### Crystals that contain vanadium: computed effective electron masses

Below are the effective electron masses of 6 crystals that contain vanadium. These were computed, not measured. We used GLLB-SC as run in GPAW. Before these calculations, the structures were relaxed with r2SCAN. No calculation was needed for the mean atomic mass. The formula fixed it.

```json
[
  {"crystal": "Sr2VInO6", "structure": "Fm-3m", "mean atomic mass (u)": 43.70, "electron mass (mₑ)": 3.3},
  {"crystal": "TaVO5", "structure": "P2_1/m", "mean atomic mass (u)": 44.56, "electron mass (mₑ)": 3.4},
  {"crystal": "Cs2SrV4O12", "structure": "P4/mmm", "mean atomic mass (u)": 39.43, "electron mass (mₑ)": 3.2},
  {"crystal": "V2MoO8", "structure": "Cmm2", "mean atomic mass (u)": 29.62, "electron mass (mₑ)": 1.1},
  {"crystal": "V2O5", "structure": "Pbam", "mean atomic mass (u)": 25.98, "electron mass (mₑ)": 1.2},
  {"crystal": "TaVO5", "structure": "Pmm2", "mean atomic mass (u)": 44.56, "electron mass (mₑ)": 2.6}
]
```

The effective electron mass ranged from 1.1 mₑ for V2MoO8 to 3.4 mₑ for TaVO5 (P2_1/m). A larger effective electron mass generally went with a higher mean atomic mass. This was a tendency, not a strict rule. Compare Sr2VInO6 with TaVO5 (Pmm2). The effective electron mass of Sr2VInO6 was 3.3 mₑ, that of TaVO5 (Pmm2) was 2.6 mₑ. The mean atomic mass came to 43.70 u and 44.56 u. So the mean atomic mass of Sr2VInO6 was lower, against the tendency.